The following table contains the calculated density and maximum atomic spin moment for 10 crystals that contain manganese. All values were obtained with r2SCAN in the unnamed code.

```json
[
  {"crystal": "Li4MnFe3As4O16", "structure": "Pm", "density (g/cm³)": 4.26, "max. spin moment of an atom (μB)": 4.2},
  {"crystal": "ThMn2", "structure": "P6_3/mmc", "density (g/cm³)": 9.32, "max. spin moment of an atom (μB)": 3.6},
  {"crystal": "Sr4MnPdO6", "structure": "C2/m", "density (g/cm³)": 5.66, "max. spin moment of an atom (μB)": 3.1},
  {"crystal": "SrMnSO6", "structure": "P312", "density (g/cm³)": 4.27, "max. spin moment of an atom (μB)": 2.6},
  {"crystal": "KMnF3", "structure": "cubic perovskite", "density (g/cm³)": 3.44, "max. spin moment of an atom (μB)": 4.2},
  {"crystal": "Mn2GaAgTe4", "structure": "I-42m", "density (g/cm³)": 5.29, "max. spin moment of an atom (μB)": 4.6},
  {"crystal": "Mn5Al4Ga", "structure": "P4/mmm", "density (g/cm³)": 5.42, "max. spin moment of an atom (μB)": 3.4},
  {"crystal": "MgMnF6", "structure": "Fm-3m", "density (g/cm³)": 2.98, "max. spin moment of an atom (μB)": 2.5},
  {"crystal": "SrMnF6", "structure": "R-3m", "density (g/cm³)": 4.31, "max. spin moment of an atom (μB)": 2.6},
  {"crystal": "La4MnS6O", "structure": "P6_3mc", "density (g/cm³)": 5.06, "max. spin moment of an atom (μB)": 4.3}
]
```

With 4.6 μB, Mn2GaAgTe4 showed the largest maximum atomic spin moment of all entries. At the other end, the maximum atomic spin moment of MgMnF6 was 2.5 μB. The data gave no indication that the maximum atomic spin moment and the density were related. Grouping the crystals showed that the 3 that contain strontium had an average maximum atomic spin moment of 2.8 μB, while the remaining ones had an average of 3.8 μB.

Not all of the crystals considered here are known to be accessible in practice, since some exist only on paper, and calculations of this kind do not settle the question.